6 sheets that contain tellurium were calculated with rev-vdW-DF2 in VASP. The table gives their electron affinity and minimum direct gap. The crystal structures had been relaxed with PBE+D3(BJ) before these calculations.

```
crystal           form  electron affinity (eV)  minimum direct gap (eV)
Ga5InTe6  single layer                     3.8                    1.300
WTeS          2 layers                     3.9                    1.133
CuTe2Cl       3 layers                     4.6                    0.698
Bi2Te3        2 layers                     4.6                    0.577
BiSbTe3       2 layers                     4.6                    0.484
Bi2Te2Se      3 layers                     4.8                    0.362
```

The electron affinity ranges from 3.8 eV for Ga5InTe6 to 4.8 eV for Bi2Te2Se. Where the minimum direct gap is larger, the electron affinity is usually smaller. 3 entries contain bismuth. Their electron affinity averages 4.7 eV, compared with 4.1 eV for the others.